For 12 crystals that contain arsenic, the table gives the volume per atom and band gap as calculated with r2SCAN+rVV10 in the unnamed code. The mean atomic mass comes from the formula, not from the calculations. These calculations say nothing about whether all the crystals can be made. Some of them exist only on paper.

```
crystal	structure	volume per atom (Å³)	band gap (eV)	mean atomic mass (u)
BiAsTe2	P3m1	30.5	0.000	134.78
In4As3P	Amm2	27.4	0.323	89.38
Sc2Bi2AsCl	P3m1	26.3	0.000	103.04
GaInAs2	R3m	25.3	0.158	83.60
AlGa2SbAs2	Pm	24.5	0.657	73.01
Ca4As2O	I4/mmm	22.4	1.541	46.59
Al2GaAs2P	Cm	21.8	1.700	50.75
Ga3As2P	I-4m2	21.7	1.439	65.00
AlGaAsP	R3m	21.4	1.700	50.65
OsAsS	P2_1/c	16.3	1.297	99.07
AsPO4	Pnma	12.4	5.430	28.32
B4AsN3	P-43m	7.7	0.998	20.02
```

A larger volume per atom mostly goes with a higher mean atomic mass. A counterexample is Ca4As2O, whose volume per atom of 22.4 Å³ is larger than the 16.3 Å³ of OsAsS, while its mean atomic mass, 46.59 u, is lower than the 99.07 u found for OsAsS.